## Calculated maximum atomic spin moment and gap between filled and empty levels for point defects in crystals that contain fluorine

Below you'll find 10 point defects in crystals that contain fluorine with their maximum atomic spin moment and gap between filled and empty levels. These are calculated values. The method was r2SCAN+rVV10, run in the unnamed code. Before these calculations, the structures were relaxed with PBEsol.

```
crystal,crystal structure,defect,max. spin moment of an atom (μB),gap between filled and empty levels (eV)
K2MnF4,I4/mmm,"H interstitial, cell of 29 atoms",4.16,0.66
MnNiF4,Cmmm,"F vacancy (next to 1 Mn and 2 Ni), cell of 23 atoms",4.14,0.96
Fe2TeSO8F2,C2,"Mg-doped, cell of 28 atoms",3.90,0.68
NiF2,P4_2/mnm,"F interstitial, cell of 25 atoms",1.93,0.22
Nb2Ag2N3F3,C2,12.5% Co,1.90,0.45
Na4CuPdF8,P-1,"F vacancy (site 3 of 4), cell of 27 atoms",0.76,0.23
BaSrIClF2,Pm,12.5% Te,0.55,0.85
KBe2BO3F2,R32,"F vacancy, cell of 35 atoms",0.05,0.99
PbClF,Pmmn,"Cl vacancy, −2% biaxial strain in the (100) plane, cell of 23 atoms",0.03,0.42
RbKAl2F8,Cmmm,"F vacancy (site 3 of 3), cell of 23 atoms",0.03,1.49
```

The F vacancy in RbKAl2F8 has the largest gap between filled and empty levels in the table, at 1.49 eV. The F interstitial in NiF2 has the smallest, at 0.22 eV. I see no clear relation between maximum atomic spin moment and gap between filled and empty levels in this table. 3 crystals in the table contain potassium. Their mean gap between filled and empty levels is 1.05 eV, against 0.54 eV for the others.